# Results for crystals of two elements: band gaps

The band gaps given here for 10 crystals of two elements were obtained by calculation, with LDA+SOC as the method and the unnamed code as the code. While the other values are calculated, the mean atomic mass is simply obtained from the chemical formula.

| crystal | band gap (eV) | mean atomic mass (u) |
|---|---|---|
| InAs (zinc blende) | 0.00 | 94.9 |
| CoSb3 (skutterudite) | 0.11 | 106.1 |
| HgF2 (fluorite) | 0.27 | 79.5 |
| Rb2S (antifluorite) | 1.81 | 67.7 |
| MgTe (wurtzite) | 2.08 | 76.0 |
| Li2Te (antifluorite) | 2.11 | 47.2 |
| Li2Se (antifluorite) | 2.68 | 31.0 |
| TeO2 (P2_12_12_1) | 2.76 | 53.2 |
| Ga2O3 (corundum) | 2.81 | 37.5 |
| LiI (rock salt) | 3.68 | 66.9 |

Of the crystals in the table, LiI has the largest band gap, at 3.68 eV, and InAs the smallest band gap, at 0.00 eV. Comparing the columns shows that a smaller band gap mostly accompanies a higher mean atomic mass, even if the pattern has exceptions. Not every pair fits the tendency. The mean atomic mass of LiI (66.9 u) is higher than that of Li2Se (31.0 u), but the band gap of LiI, 3.68 eV, is larger than the 2.68 eV found for Li2Se. If the crystals that contain lithium are taken separately, their 3 values of band gap average 2.82 eV, whereas the others average 1.41 eV. With mean atomic mass values of 67.7 u and 66.9 u, Rb2S and LiI are close in this respect, but their band gap values of 1.81 eV and 3.68 eV set them clearly apart.